Computed density and volume per atom of crystals of space group I-4m2 that contain selenium

The table below lists density and volume per atom for 9 crystals of space group I-4m2 that contain selenium, all calculated with PET-OMat-S in UPET.

| crystal | density (g/cm³) | volume per atom (Å³) |
|---|---|---|
| Zn5Se3S2 | 4.695 | 22.209 |
| ScGaGeSe4 | 5.130 | 23.270 |
| Al2AgAsSe2 | 4.411 | 24.765 |
| ScInGeSe4 | 5.245 | 24.799 |
| Ga2AgAsSe2 | 5.266 | 25.237 |
| Ga2GeTe2Se2 | 5.746 | 25.813 |
| Cd5SeS4 | 4.755 | 26.868 |
| ZnCd4Se5 | 5.290 | 28.564 |
| In2AgAsSe2 | 5.398 | 29.242 |

For the volume per atom, the extremes are In2AgAsSe2 (29.242 Å³) and Zn5Se3S2 (22.209 Å³). On the whole, the density follows the volume per atom: a crystal with a larger volume per atom usually has a higher density. The tendency does not hold for Cd5SeS4 compared with ScInGeSe4. Although the volume per atom of Cd5SeS4 is larger, at 26.868 Å³ against 24.799 Å³, its density of 4.755 g/cm³ is lower than the 5.245 g/cm³ of ScInGeSe4. Likewise, when we compare ZnCd4Se5 with Ga2GeTe2Se2, we see a larger volume per atom for ZnCd4Se5 (28.564 Å³ vs. 25.813 Å³) together with a lower density (5.290 g/cm³ vs. 5.746 g/cm³). In g/cm³, the density is 1.6605 times the mean atomic mass in u divided by the volume per atom in Å³. Here the volume per atom increases step by step as one element moves down its group: Al2AgAsSe2 24.765 Å³, Ga2AgAsSe2 25.237 Å³, In2AgAsSe2 29.242 Å³.